## The band gap and mean nearest-neighbour distance of crystals that contain hydrogen

For this report I calculated the band gap and mean nearest-neighbour distance of 11 crystals that contain hydrogen, using PBE in CP2K, and the results are gathered in the table below.

```
crystal           structure  band gap (eV)  mean nearest-neighbour distance (Å)
ZrV2SnH2               Pmm2          0.000                                 2.04
NbH2               fluorite          0.000                                 1.97
Sr2FeH6               Fm-3m          1.319                                 1.85
MoH                P4_2/mmc          0.000                                 1.84
NiH4Cl2O2              C2/m          1.433                                 1.39
BaLiH3     cubic perovskite          2.203                                 2.18
Sr2SbH               P4/mmm          0.000                                 2.84
CaMgFeH6              F-43m          1.630                                 1.77
NaLi2H3               P-3m1          3.847                                 2.13
RbH               rock salt          2.595                                 2.97
AlTlH4               I4/mcm          0.000                                 1.91
```

I could not find a clear connection between the band gap and the mean nearest-neighbour distance in these results. The mean nearest-neighbour distance is largest for RbH, at 2.97 Å, and smallest for NiH4Cl2O2, at 1.39 Å.